Table of surface energy relative to the bulk and H2, minimum direct gap and electron affinity for films with (100) faces that contain germanium

Here are 10 films with (100) faces that contain germanium. The columns show surface energy relative to the bulk and H2, minimum direct gap and electron affinity. These are calculated values. The method is r2SCAN, and the program is GPAW.

| crystal | crystal structure | film | surface energy against bulk and H2 (J/m²) | minimum direct gap (eV) | electron affinity (eV) |
|---|---|---|---|---|---|
| Si3GeSn2(100) | Imm2 | 8.2 Å, H-capped | 0.16 | 0.8 | 3.70 |
| SiGe3(100) | C2/m | 19.5 Å, H-capped | 0.32 | 0.9 | 3.64 |
| SiGe4(100) | C2/m | 17.2 Å, H-capped | 0.50 | 1.2 | 3.54 |
| SiGe2(100) | C2/m | 11.9 Å, H-capped | 0.26 | 1.2 | 3.29 |
| GeSn(100) | Pmna | 6.4 Å, H-capped | 0.35 | 1.4 | 3.64 |
| SiGe5(100) | I-4m2 | 8.0 Å, H-capped | 0.33 | 1.4 | 3.16 |
| Si2Ge3Sn(100) | I-4m2 | 4.1 Å, H-capped | 0.28 | 1.7 | 3.12 |
| Ge(100) | P4_32_12 | 5.9 Å, H-capped | 0.38 | 1.7 | 3.69 |
| Si5Ge(100) | Imm2 | 3.9 Å, H-capped | 0.17 | 2.3 | 2.86 |
| GeSiC2(100) | P-4m2 | 7.9 Å, H-capped | -0.20 | 2.6 | 2.42 |

GeSiC2(100) has the largest minimum direct gap in the table, at 2.6 eV. Si3GeSn2(100) has the smallest, at 0.8 eV. There is an inverse trend here. Where the minimum direct gap is larger, the electron affinity is mostly smaller. Ge(100) and SiGe2(100) break this trend. Ge(100) has the larger minimum direct gap of the two, 1.7 eV against 1.2 eV. Yet its electron affinity is larger: 3.69 eV against 3.29 eV.